## Net spin moment per atom and volume per atom of crystals of space group Fd-3m that contain boron

What follows is a table of 7 crystals of space group Fd-3m that contain boron with their net spin moment per atom and volume per atom. None of the values is measured. All were calculated at the PBE level using VASP 6.6.1.

| crystal | net moment per atom (μB) | volume per atom (Å³) |
|---|---|---|
| Cr6Ni2Ru4B | 0.000 | 12.27 |
| Mn2NiMo3B | 0.000 | 12.41 |
| Fe4Co2Mo6B | 0.079 | 12.48 |
| Co6W6B | 0.001 | 12.52 |
| V3Zn3B | 0.000 | 13.00 |
| Nb3Fe2CoB | 0.574 | 13.74 |
| Mg8Ni4B | 0.000 | 16.25 |

No crystal in the table exceeds Mg8Ni4B in volume per atom, which reaches 16.25 Å³ there, and none falls below Cr6Ni2Ru4B, at 12.27 Å³. If we set the volume per atom against the net spin moment per atom, no clear pattern emerges for these crystals.